Calculated formation energy, density and volume per atom for 7 crystals that contain platinum (PBE+D3(BJ), VASP 6.6.1). The column of mean atomic mass was worked out from the formulae, not calculated.

```
crystal     structure  formation energy (eV/atom)  mean atomic mass (u)  density (g/cm³)  volume per atom (Å³)
Zr2Pt3Se10      P-3m1                       −0.76                   104            7.941                21.710
TaPtS4           P2/m                       −0.66                    84            7.308                19.097
TiPt2Se4S2         Cm                       −0.63                    91            7.574                19.929
TaPtSe4          C2/m                       −0.45                   115            8.832                21.682
PtRhTe4          C2/m                       −0.42                   135            9.432                23.720
Pt2Se3S           P-1                       −0.39                   110            9.491                19.220
Pt3TeSe5         P3m1                       −0.37                   123            9.999                20.440
```

In crystals whose volume per atom is larger, the mean atomic mass is mostly higher. Zr2Pt3Se10 goes against this: its volume per atom is larger than that of Pt3TeSe5 (21.710 Å³ against 20.440 Å³), yet its mean atomic mass of 104 u is lower than the 123 u of Pt3TeSe5. For TaPtS4 and Pt2Se3S the volume per atom is almost equal (19.097 Å³, 19.220 Å³), while the mean atomic mass is 84 u for the first and 110 u for the second. Mean volume per atom: 19.415 Å³ for the 3 crystals that contain sulfur, 21.888 Å³ for the rest. Of all entries, PtRhTe4 shows the largest volume per atom (23.720 Å³) and TaPtS4 the smallest (19.097 Å³).